A table of crystals that contain caesium with their Debye temperature, static permittivity, density and effective hole mass

Here are 10 crystals that contain caesium together with their Debye temperature, static permittivity, density and effective hole mass. These values are calculated, not measured: the method is PBEsol, and the program is the unnamed code.

| crystal | elastic Debye temperature (K) | static relative permittivity | density (g/cm³) | hole mass (mₑ) |
|---|---|---|---|---|
| CsInS2 (I4/mcm) | 183.3 | 8 | 4.43 | 0.688 |
| CsRb3H4 (Pm-3m) | 184.2 | 10 | 2.98 | 0.721 |
| Cs3RbH4 (Pm-3m) | 159.8 | 11 | 3.42 | 0.602 |
| Cs4Br3Cl (Im-3m) | 145.6 | 9 | 4.51 | 1.031 |
| Cs2PtH3F3 (Fmm2) | 149.0 | 6 | 5.10 | 2.839 |
| Cs4BrCl3 (Im-3m) | 157.9 | 9 | 4.27 | 1.093 |
| CsKTl2O2 (P-1) | 142.9 | 11 | 6.60 | 1.509 |
| CsK3Tl4O4 (P1) | 154.2 | 11 | 6.40 | 1.866 |
| Cs2PtI3Cl (Amm2) | 99.5 | 6 | 4.67 | 2.300 |
| Cs2PtI2Cl2 (Cmmm) | 107.4 | 6 | 4.69 | 1.687 |

As a rule, a higher Debye temperature tends to come with a smaller effective hole mass in this table, though not in every case. A departure from this is found for Cs2PtH3F3 and Cs2PtI2Cl2. Although the Debye temperature of Cs2PtH3F3 is higher (149.0 K versus 107.4 K), its effective hole mass is larger (2.839 mₑ versus 1.687 mₑ). Of all the crystals listed, CsRb3H4 has the highest Debye temperature, 184.2 K, while Cs2PtI3Cl has the lowest, 99.5 K.